Calculations with PET-OMat-S, run in UPET 0.3.1, supply the lattice parameter a, Debye temperature, Young's modulus and bulk modulus of the 19 crystals of space group Aem2 in the table.

| crystal | a (Å) | elastic Debye temperature (K) | Young's modulus (GPa) | bulk modulus (GPa) |
|---|---|---|---|---|
| ZnIn2S4 | 7.8802 | 244 | 47.09 | 33 |
| CdAg2SiTe4 | 8.9750 | 153 | 31.67 | 35 |
| GaCuSiSe4 | 8.0447 | 241 | 52.11 | 35 |
| MgZnCd2Te4 | 9.1711 | 175 | 38.42 | 36 |
| CdAg2SnTe2Se2 | 8.9976 | 148 | 29.70 | 37 |
| Ag2HgGeTe3Se | 8.9485 | 153 | 34.90 | 39 |
| CdAg2SnSe4 | 8.6916 | 161 | 32.20 | 40 |
| Cd2GeSnAs4 | 8.6341 | 222 | 56.56 | 46 |
| In2CuAgSe4 | 8.4820 | 190 | 42.77 | 47 |
| CuAgHgGeSe4 | 8.3320 | 182 | 42.78 | 49 |
| ZrZnCu2Se4 | 7.9941 | 178 | 33.84 | 53 |
| Zn2GeSnAs4 | 8.2668 | 271 | 74.74 | 53 |
| BeCu2SnSe4 | 7.9974 | 242 | 58.85 | 57 |
| CdCu2SiS4 | 7.6160 | 290 | 60.68 | 59 |
| Al2Ga2SbAs2P | 8.2064 | 339 | 93.03 | 61 |
| MgGePb2N4 | 7.2443 | 241 | 66.71 | 92 |
| Hf3TaSiGe | 9.0865 | 352 | 240.47 | 148 |
| VMoSi2Ge2 | 9.1653 | 581 | 297.99 | 162 |
| CoNiB | 7.0070 | 584 | 280.55 | 259 |

A higher Debye temperature usually goes with a higher Young's modulus, although the trend is not strict. ZnIn2S4 and MgGePb2N4 run against this trend: ZnIn2S4 has the higher Debye temperature (244 K against 241 K), yet its Young's modulus is lower, 47.09 GPa against 66.71 GPa. The Young's modulus ranges from 29.70 GPa for CdAg2SnTe2Se2 to 297.99 GPa for VMoSi2Ge2.